## Computed densities of states near the Fermi level for a set of crystals that contain zirconium

Using GPAW at the LDA level, we have calculated the densities of states near the Fermi level of 8 crystals that contain zirconium. The results are collected in the table below. Structural relaxation was carried out beforehand at the PBE level. Unlike the other columns, the mean atomic mass is determined by the formula and not by calculation.

```
crystal           DOS within 0.2 eV of the Fermi level (states/eV per atom)  mean atomic mass (u)
Zr4Hf3Pb (Pmm2)                                                       0.989                   138
Zr4Hf3Sn (Pmm2)                                                       0.991                   127
Zr4Hf3In (Pmm2)                                                       0.929                   127
ZrSiGe2 (P3m1)                                                        0.559                    66
ZrTiSi2 (Pmn2_1)                                                      0.308                    49
ZrAl2 (Fddd)                                                          0.847                    48
ZrSiO (P4/nmm)                                                        0.185                    45
Zr2CrSi6 (C222)                                                       0.354                    45
```

On the whole, the data show a positive tendency, with a higher mean atomic mass mostly found alongside a higher density of states near the Fermi level. One exception is Zr4Hf3Sn relative to Zr4Hf3Pb. The density of states near the Fermi level is 0.991 states/eV per atom for Zr4Hf3Sn and 0.989 states/eV per atom for Zr4Hf3Pb, but the mean atomic mass of Zr4Hf3Sn, 127 u, is lower than the 138 u of Zr4Hf3Pb.